Using GPAW with HSE06@PBE, the band gap, ionisation energy and electron affinity were calculated for 10 films that contain arsenic, and the results are gathered in the table. Before these calculations, all structures were relaxed with r2SCAN.

```json
[
  {"crystal": "MgBe2As2(11-20)", "crystal structure": "P-3m1", "film": "15.1 Å", "band gap (eV)": 1.248, "ionisation energy (eV)": 4.7, "electron affinity (eV)": 3.49},
  {"crystal": "Ga2AsP(11-20)", "crystal structure": "R3m", "film": "9.8 Å", "band gap (eV)": 1.496, "ionisation energy (eV)": 5.5, "electron affinity (eV)": 3.99},
  {"crystal": "Ga2InAs2P(100)", "crystal structure": "Imm2", "film": "8.1 Å", "band gap (eV)": 1.825, "ionisation energy (eV)": 5.5, "electron affinity (eV)": 3.66},
  {"crystal": "Al2InAs3(11-20)", "crystal structure": "P3m1", "film": "8.2 Å", "band gap (eV)": 1.860, "ionisation energy (eV)": 5.6, "electron affinity (eV)": 3.75},
  {"crystal": "In2AsP(11-20)", "crystal structure": "R3m", "film": "4.2 Å", "band gap (eV)": 2.307, "ionisation energy (eV)": 5.6, "electron affinity (eV)": 3.31},
  {"crystal": "Ga3InAs2P2(010)", "crystal structure": "Cm", "film": "4.0 Å", "band gap (eV)": 2.395, "ionisation energy (eV)": 5.8, "electron affinity (eV)": 3.38},
  {"crystal": "Al3As2P(100)", "crystal structure": "I-4m2", "film": "6.0 Å", "band gap (eV)": 1.014, "ionisation energy (eV)": 5.8, "electron affinity (eV)": 4.81},
  {"crystal": "GaAlAs2(11-20)", "crystal structure": "P3m1", "film": "4.0 Å", "band gap (eV)": 2.625, "ionisation energy (eV)": 6.0, "electron affinity (eV)": 3.40},
  {"crystal": "AlGaAsP(11-20)", "crystal structure": "P3m1", "film": "3.9 Å", "band gap (eV)": 2.701, "ionisation energy (eV)": 6.1, "electron affinity (eV)": 3.43},
  {"crystal": "CsAsF6(11-20)", "crystal structure": "R-3", "film": "7.4 Å", "band gap (eV)": 8.315, "ionisation energy (eV)": 11.1, "electron affinity (eV)": 2.76}
]
```

The electron affinity spans from 2.76 eV for CsAsF6(11-20) up to 4.81 eV for Al3As2P(100). The band gap and the electron affinity tend to run counter to each other, with a larger band gap generally accompanied by a smaller electron affinity. AlGaAsP(11-20) does not fit this tendency: its band gap is larger than that of In2AsP(11-20) (2.701 eV against 2.307 eV), yet its electron affinity is larger (3.43 eV against 3.31 eV).